### Minimum direct gaps calculated for crystals of two elements

For 19 crystals of two elements we calculated the minimum direct gaps with MS2, using VASP. The results are collected in the table below. All calculations were carried out on structures relaxed beforehand with PBEsol. The mean atomic mass given in the table is derived from the composition alone and is not a result of the calculations.

| crystal | structure | mean atomic mass (u) | minimum direct gap (eV) |
|---|---|---|---|
| BN | zinc blende | 12.41 | 9.780 |
| CaCl2 | Pnnm | 36.99 | 6.171 |
| SiO2 | P1 | 20.03 | 6.159 |
| SiO2 | P4_32_12 | 20.03 | 6.085 |
| SiO2 | P4_12_12 | 20.03 | 5.974 |
| SiO2 | Cmce | 20.03 | 5.825 |
| Y2O3 | P-3m1 | 45.16 | 4.913 |
| TiO2 | P3_221 | 26.62 | 3.856 |
| CdF2 | fluorite | 50.14 | 3.803 |
| SnF2 | P4_12_12 | 52.24 | 3.711 |
| TiO2 | I4_1/amd | 26.62 | 2.862 |
| ZnS | P6_3mc | 48.72 | 2.618 |
| Al4C3 | R-3m | 20.57 | 2.230 |
| TiO2 | rutile | 26.62 | 2.212 |
| FeSe2 | Pnnm | 71.26 | 1.366 |
| Bi2Se3 | Pnma | 130.97 | 1.115 |
| SiGe | wurtzite | 50.36 | 1.024 |
| FeTe2 | Pnnm | 103.68 | 0.816 |
| RhAs2 | P2_1/c | 84.25 | 0.500 |

BN shows the largest minimum direct gap (9.780 eV) and RhAs2 the smallest (0.500 eV). Crystals with a higher mean atomic mass generally have a smaller minimum direct gap. This tendency is not without exceptions. Y2O3 has a higher mean atomic mass than Al4C3 (45.16 u against 20.57 u), yet its minimum direct gap is larger (4.913 eV against 2.230 eV).